Maximum atomic spin moment, lattice parameter a and density for a set of crystals of space group Pmmm that contain ruthenium

We calculated the maximum atomic spin moment, lattice parameter a and density of 7 crystals of space group Pmmm that contain ruthenium with PBEsol, using GPAW 26.7.0. The results are given in the table.

\begin{tabular}{lrrr}
\hline
crystal & max. spin moment of an atom (μB) & a (Å) & density (g/cm³) \\
\hline
Fe2PdRu & 2.2 & 2.63 & 10.504 \\
Co3Ni2Ru & 1.7 & 2.48 & 9.947 \\
Co3Cu2Ru & 1.7 & 2.47 & 9.840 \\
CoNiPtRu & 1.3 & 3.55 & 13.845 \\
TiTaCoRu & 1.2 & 3.04 & 11.309 \\
NbCoAgRu & 0.8 & 3.58 & 10.627 \\
NbCoNiRu & 0.7 & 3.66 & 10.232 \\
\hline
\end{tabular}

There is a tendency for the lattice parameter a to decrease as the maximum atomic spin moment increases. Fe2PdRu and Co3Cu2Ru go against this tendency. The maximum atomic spin moment of Fe2PdRu is larger (2.2 μB against 1.7 μB), yet its lattice parameter a is larger (2.63 Å against 2.47 Å).